**Crystals with the cubic perovskite structure and their calculated density and lattice parameter a**

This table gathers calculated values of the density and lattice parameter a for 8 crystals with the cubic perovskite structure. All of them come from PET-MAD-S 1.6+D3(BJ) calculations run in UPET.

```
crystal  density (g/cm³)   a (Å)
CaTiO3              3.99  3.8383
SrTiO3              5.16  3.8929
BaTiO3              6.14  3.9806
SrSnO3              6.36  4.0498
BaZrO3              6.24  4.1904
KCdF3               4.17  4.3609
RbCdF3              5.00  4.3920
CsPbBr3             4.69  5.8994
```

The lattice parameter a gives little indication of the density here, since the two do not follow each other in any clear way. Of the crystals in the table, SrSnO3 has the highest density, at 6.36 g/cm³, and CaTiO3 the lowest density, at 3.99 g/cm³. The comparison of CaTiO3 with SrTiO3 shows that nearly equal lattice parameter a (3.8383 Å against 3.8929 Å) can come with a clearly different density (3.99 g/cm³ against 5.16 g/cm³). The density grows steadily through the series CaTiO3 3.99 g/cm³, SrTiO3 5.16 g/cm³, BaTiO3 6.14 g/cm³, where one element is replaced by the next one down its group.